# Young's modulus, lattice thermal conductivity at 300 K and entropy at 298 K of crystals of two elements

For 7 crystals of two elements I calculated the Young's modulus, lattice thermal conductivity at 300 K and entropy at 298 K with PET-OMAD-S in UPET. The results are in the table that follows.

```
crystal             Young's modulus (GPa)  lattice thermal conductivity at 300 K (W/(m K))  entropy at 298 K (J/(K·mol of atoms))
SiC (P6_3mc)                          414                                           356.30                                      9
BeO (P4_2/mnm)                        290                                           181.55                                      8
GeO2 (rutile)                         323                                            40.31                                     14
Al4C3 (R-3m)                          260                                            22.03                                     13
InAs (zinc blende)                     68                                            21.42                                     39
SiO2 (P3_221)                          88                                             5.40                                     15
CdF2 (fluorite)                        78                                             3.47                                     29
```

- SiC has the highest Young's modulus in the table, at 414 GPa, and InAs the lowest Young's modulus, at 68 GPa.
- I see a tendency for the lattice thermal conductivity at 300 K to follow the Young's modulus: where the Young's modulus is higher, the lattice thermal conductivity at 300 K is mostly higher too.
- I find that GeO2 and BeO break the tendency. GeO2 has the higher Young's modulus (323 GPa to 290 GPa), while its lattice thermal conductivity at 300 K, 40.31 W/(m K), is lower than that of BeO, 181.55 W/(m K).